Computed band gaps for a set of crystals of space group R32 that contain oxygen

Calculations with r2SCAN in VASP give the band gaps of the 8 crystals of space group R32 that contain oxygen listed below. The geometries are those obtained by relaxing each crystal with PBE. The column of mean atomic masses is derived from the formulas rather than computed.

```
crystal    band gap (eV)  mean atomic mass (u)
YAl2InO6           2.810                 35.37
SrZrFe2O6          1.931                 38.65
SrHfAl2O6          4.200                 41.61
PbGeO3             1.346                 65.57
LaTiAl2O6          0.000                 33.67
LaFe2SbO6          0.000                 46.84
SrAl2SnO6          1.044                 35.63
RbLiNb2O6          2.073                 37.42
```

In this table, the band gap and the mean atomic mass show no clear relation.